For 14 films that contain iodine, the ionisation energy, electron affinity and band gap were calculated with PBE using GPAW. The values are given below. The crystal structures had been relaxed beforehand with PBEsol, a different method from the one used here.

| crystal | crystal structure | film | ionisation energy (eV) | electron affinity (eV) | band gap (eV) |
|---|---|---|---|---|---|
| LiI(001) | – | 15 Å, Li at the surface | 5.863 | 1.455 | 4.41 |
| Na2Li3I5(001) | – | 15 Å, Na at the surface | 5.713 | 1.595 | 4.12 |
| CsI(110) | CsCl type | 12.7 Å | 4.931 | 1.416 | 3.51 |
| Zn2PI(11-20) | R3m | 4.0 Å | 5.851 | 3.182 | 2.67 |
| Cd2PI(11-20) | P3m1 | 4.3 Å | 5.551 | 3.183 | 2.37 |
| Ag2IBr(11-20) | R3m | 4.5 Å | 5.433 | 3.366 | 2.07 |
| BiSI(010) | Pnma | 8.3 Å | 5.728 | 3.812 | 1.92 |
| Zn2AsI(11-20) | P3m1 | 8.3 Å | 5.153 | 3.528 | 1.62 |
| AgAuI2(11-20) | R3m | 4.6 Å | 4.920 | 3.332 | 1.59 |
| Ca2IN(11-20) | R-3m | 3.8 Å | 3.294 | 1.865 | 1.43 |
| Cd2AsI(11-20) | R3m | 9.0 Å | 5.138 | 3.910 | 1.23 |
| Li3Ag2I5(001) | – | 15 Å, Ag at the surface | 4.977 | 3.943 | 1.03 |
| PtI2(110) | P2_1/c | 10.3 Å | 5.296 | 4.701 | 0.60 |
| Li3Cu2I5(001) | – | 15 Å, Cu at the surface | 4.304 | 3.869 | 0.43 |

In terms of ionisation energy, LiI(001) comes out on top with 5.863 eV, and Ca2IN(11-20) at the bottom with 3.294 eV. Where a crystal has a larger band gap than another, its ionisation energy is in most cases higher as well. Exceptions exist, such as CsI(110) compared with BiSI(010). The band gap of CsI(110) (3.51 eV) is larger than that of BiSI(010) (1.92 eV), but its ionisation energy (4.931 eV) is lower than 5.728 eV.